**Table of formation energy, density and mean nearest-neighbour distance for crystals of space group Cm**

Below you'll find 9 crystals of space group Cm with their formation energy, density and mean nearest-neighbour distance. These are calculated values. The method was PBEsol, run in SIESTA.

| crystal | formation energy (eV/atom) | density (g/cm³) | mean nearest-neighbour distance (Å) |
|---|---|---|---|
| Cd12Te2Se9S | −0.53 | 5.536 | 2.641 |
| Cd12TeSe9S2 | −0.56 | 5.458 | 2.617 |
| Ga2SbAs2P | −0.03 | 4.975 | 2.436 |
| In2AsN | −0.09 | 6.196 | 2.300 |
| NbVWS8 | −0.56 | 3.451 | 2.195 |
| Nb2SnPb3O9 | −2.03 | 8.110 | 2.073 |
| ScInO3 | −2.62 | 5.498 | 2.067 |
| GeC | 0.79 | 5.618 | 1.860 |
| Ga2B4P3N3 | −0.24 | 3.258 | 1.664 |

In this set, the formation energy doesn't follow the density in any clear direction. Cd12Te2Se9S and ScInO3 have nearly the same density, 5.536 g/cm³ and 5.498 g/cm³. Their formation energy differs clearly, −0.53 eV/atom against −2.62 eV/atom. The formation energy of GeC is the highest here, 0.79 eV/atom. The formation energy of ScInO3 is the lowest, −2.62 eV/atom. Keep in mind that these calculations say nothing about whether each crystal can actually be made. A few are known only on paper.